## Crystals that contain aluminium: band gaps

Below are band gaps for 7 crystals that contain aluminium. They come from calculations with HSE06, carried out in the unnamed code. These calculations start from structures relaxed earlier with rVV10. The mean atomic mass column comes from the formulas, not from the calculations.

| crystal | structure | band gap (eV) | mean atomic mass (u) |
|---|---|---|---|
| AlB3N4 | Amm2 | 3.97 | 14.4 |
| AlBN2 | Amm2 | 3.84 | 16.5 |
| AlB3P4 | Amm2 | 1.07 | 22.9 |
| AlGaBN3 | P-3m1 | 2.68 | 24.9 |
| YAlBN3 | P-3m1 | 0.00 | 28.1 |
| AlP | P6_3/mmc | 1.56 | 29.0 |
| AlCl3 | R-3 | 6.65 | 33.3 |

Across these crystals, the mean atomic mass does not follow the band gap in any obvious way. The band gap is largest for AlCl3, with 6.65 eV, and smallest for YAlBN3, with 0.00 eV.